**Table of films that contain aluminium with their electron affinity and minimum direct gap**

Each row of the table belongs to one of 13 films that contain aluminium and shows its electron affinity and minimum direct gap, as VASP calculates them with HSE06. We use crystal structures that r2SCAN relaxed beforehand.

```
crystal,crystal structure,film,electron affinity (eV),minimum direct gap (eV)
Al5As3P2(11-20),R3m,5.9 Å,4.9,1.025
AlSb(110),zinc blende,6.5 Å,4.7,1.044
Al3GaBiAs3(11-20),R3m,6.2 Å,4.7,0.589
Al2GaInSb4(010),Cm,6.6 Å,4.5,0.884
Al2In2P3N(11-20),P3m1,9.6 Å,4.1,1.565
Al3Ga2As5(11-20),R3m,8.0 Å,3.9,2.185
Al2PN(11-20),R3m,6.9 Å,3.5,2.241
Al2GaSb3(11-20),P3m1,4.3 Å,3.5,2.056
Al2InSbAs2(100),Imm2,4.2 Å,3.4,2.239
Al2In3As3P2(11-20),R3m,4.1 Å,3.4,2.700
AlGa3PN3(010),Cm,6.7 Å,3.3,2.675
AlN(110),zinc blende,15.5 Å,2.4,4.232
BaAlGeF(101),P4/nmm,3.9 Å,2.3,1.308
```

The electron affinity ranges from 2.3 eV for BaAlGeF(101) to 4.9 eV for Al5As3P2(11-20). As a rule, the minimum direct gap is smaller where the electron affinity is larger. The tendency does not hold for Al2PN(11-20) and BaAlGeF(101). Although Al2PN(11-20) has a larger electron affinity (3.5 eV against 2.3 eV), its minimum direct gap is larger than that of BaAlGeF(101) (2.241 eV against 1.308 eV).